### Worked example: density of states near the Fermi level, formation energy and mean nearest-neighbour distance of crystals that contain niobium

The density of states near the Fermi level, formation energy and mean nearest-neighbour distance of 14 crystals that contain niobium were calculated with MS2. The program was VASP. The results are in the table.

```
crystal            DOS within 0.2 eV of the Fermi level (states/eV per atom)  formation energy (eV/atom)  mean nearest-neighbour distance (Å)
TaNbN2 (P-6m2)                                                         0.049                       -1.24                                 2.22
NbWO4 (I-4m2)                                                          0.237                       -2.15                                 2.00
NbGe2 (I4/mmm)                                                         0.297                       -0.38                                 2.75
ZrNbCN (P4/mmm)                                                        0.363                       -1.03                                 2.25
NbMoSi (P-62m)                                                         0.371                       -0.49                                 2.56
NbAl3Ni2 (P4/mmm)                                                      0.394                       -0.56                                 2.53
Ti2NbMoSi4 (Pmm2)                                                      0.464                       -0.32                                 2.61
NbC (NiAs type)                                                        0.479                       -0.37                                 2.25
Nb2W2Si3Ge (Pmm2)                                                      0.531                       -0.09                                 2.56
NbRe (Cmmm)                                                            0.555                       -0.12                                 2.75
NbW (Cmmm)                                                             0.618                       -0.02                                 2.78
TiNbN2 (P-6m2)                                                         0.633                       -1.39                                 2.18
NbP (NiAs type)                                                        0.646                       -0.58                                 2.54
TaNb (Cmmm)                                                            1.410                        0.00                                 2.85
```

Crystals with a higher formation energy mostly have a larger mean nearest-neighbour distance as well. Compare Nb2W2Si3Ge and NbGe2. The formation energy is higher for Nb2W2Si3Ge, -0.09 eV/atom against -0.38 eV/atom. Still, the mean nearest-neighbour distance of Nb2W2Si3Ge is smaller, 2.56 Å against 2.75 Å. TaNb has the largest mean nearest-neighbour distance in the table, 2.85 Å. The smallest mean nearest-neighbour distance belongs to NbWO4, with 2.00 Å.